Worked example with films with (11-20) faces and their work function, mean nearest-neighbour distance and density of states near the Fermi level

In this example we computed the work function, mean nearest-neighbour distance and density of states near the Fermi level of 6 films with (11-20) faces. Every calculation used r2SCAN+rVV10 and was run in the unnamed code.

| crystal | crystal structure | film | work function (eV) | mean nearest-neighbour distance (Å) | DOS within 0.2 eV of the Fermi level (states/eV per atom) |
|---|---|---|---|---|---|
| LaI(11-20) | NiAs type | 9.9 Å | 2.314 | 3.257 | 0.79 |
| ThAl2(11-20) | P6/mmm | 11.0 Å | 4.155 | 2.794 | 0.57 |
| Co2NiSi6(11-20) | P-3m1 | 5.6 Å | 4.972 | 2.277 | 0.49 |
| LiNiSO(11-20) | P3m1 | 7.5 Å | 3.505 | 1.937 | 0.46 |
| InCu2Sb(11-20) | P-6m2 | 10.5 Å | 4.637 | 2.566 | 0.40 |
| MoGeO2(11-20) | R-3m | 5.6 Å | 4.309 | 2.023 | 0.26 |

When we sorted the crystals by density of states near the Fermi level, the mean nearest-neighbour distance mostly rose along with it: where the density of states near the Fermi level was higher, the mean nearest-neighbour distance was usually larger too. The trend breaks for Co2NiSi6(11-20) and InCu2Sb(11-20). Although the density of states near the Fermi level of Co2NiSi6(11-20) is higher (0.49 states/eV per atom, compared with 0.40 states/eV per atom for InCu2Sb(11-20)), the mean nearest-neighbour distance of Co2NiSi6(11-20) is smaller (2.277 Å, compared with 2.566 Å). The mean nearest-neighbour distance was largest for LaI(11-20) at 3.257 Å and smallest for LiNiSO(11-20) at 1.937 Å.